This table covers 9 crystals of space group P3m1. Listed are volume per atom, Young's modulus and elastic constant C44, calculated at the SevenNet-0 level with SevenNet.

| crystal | volume per atom (Å³) | Young's modulus (GPa) | C44 (GPa) |
|---|---|---|---|
| Ca4As2S | 36.7 | 19.1 | 8.1 |
| ZnHg2S3 | 24.7 | 41.4 | 13.0 |
| In2BAs3 | 23.7 | 43.2 | 13.0 |
| SiGeSn2 | 28.8 | 41.1 | 13.5 |
| Mg6TeSeS4 | 25.4 | 43.3 | 13.9 |
| Al2GaSb2As | 27.8 | 52.1 | 17.6 |
| ZrHfSnSe6 | 24.9 | 42.9 | 19.3 |
| Al3GaSb2As2 | 26.9 | 55.6 | 20.1 |
| TaNb2Co8Mo | 12.6 | 141.0 | 38.3 |

Young's modulus and elastic constant C44 tend to rise together: where Young's modulus is higher, elastic constant C44 is usually higher. Mg6TeSeS4 and ZrHfSnSe6 run against this tendency. Mg6TeSeS4 has the higher Young's modulus, 43.3 GPa against 42.9 GPa, yet its elastic constant C44 is lower: 13.9 GPa against 19.3 GPa.